# Crystals with the wurtzite structure: band gaps

The following table contains calculated band gaps for 10 crystals with the wurtzite structure. The calculations used r2SCAN+D3(BJ) as implemented in GPAW. Before these calculations, the structures had been relaxed with r2SCAN. The column of mean atomic mass depends only on the formula of each crystal, not on the calculations.

| crystal | mean atomic mass (u) | band gap (eV) |
|---|---|---|
| CdS | 72 | 1.585 |
| SiC | 20 | 2.673 |
| AlSb | 74 | 1.401 |
| GaN | 42 | 2.476 |
| CdTe | 120 | 1.190 |
| AlP | 29 | 2.305 |
| ZnS | 49 | 2.786 |
| CdSe | 96 | 1.069 |
| AlAs | 51 | 2.119 |
| ZnTe | 96 | 1.840 |

A higher mean atomic mass tends to accompany a smaller band gap, though not in every case. Although ZnS has a higher mean atomic mass than AlP (49 u and 29 u), its band gap of 2.786 eV is larger than the 2.305 eV of AlP. The largest and smallest values of the band gap are those of ZnS (2.786 eV) and CdSe (1.069 eV).